## Crystals of two elements: calculated elastic constant C44, transverse speed of sound and density

Calculations with PBEsol in VASP provided the elastic constant C44, transverse speed of sound and density of 19 crystals of two elements, which are listed in the table below.

```
crystal    structure  C44 (GPa)  transverse speed of sound (km/s)  density (g/cm³)
FeTe2           Pa-3         76                              3.20             8.76
TiGa          P4/mmm        117                              3.41             6.47
CaSn3     Cu3Au type         29                              1.93             6.37
Bi2O3          P-3m1         51                              1.87            10.21
MgSe     zinc blende         22                              2.14             3.28
Ge3Sn          P-4m2         46                              2.60             5.45
ZrSe       NiAs type        147                              3.33             7.32
VO             Pm-3m        120                              5.34             5.72
LaN        rock salt         70                              3.14             7.03
NiAg3     Cu3Au type         60                              1.88            10.56
SnS          WC type         21                              1.67             5.39
CoRu          P4/mmm        233                              3.94            11.36
Be5Pd          F-43m        134                              5.41             4.77
GaPt7          Fm-3m         85                              1.90            20.01
GaAs        wurtzite         35                              2.84             5.30
PtSe2           Pa-3         38                              1.94            10.13
B6Bi            R-3m        118                              4.47             6.11
Ir7Sb          Fm-3m        201                              2.89            20.71
LiF        rock salt         62                              4.47             2.69
```

For most pairs of crystals, the one with the higher transverse speed of sound also has the higher elastic constant C44. LiF and Ir7Sb run against this tendency. LiF has the higher transverse speed of sound of the two (4.47 km/s and 2.89 km/s), while its elastic constant C44 is lower (62 GPa and 201 GPa). Of all entries, Be5Pd shows the highest transverse speed of sound and SnS the lowest, with values of 5.41 km/s and 1.67 km/s.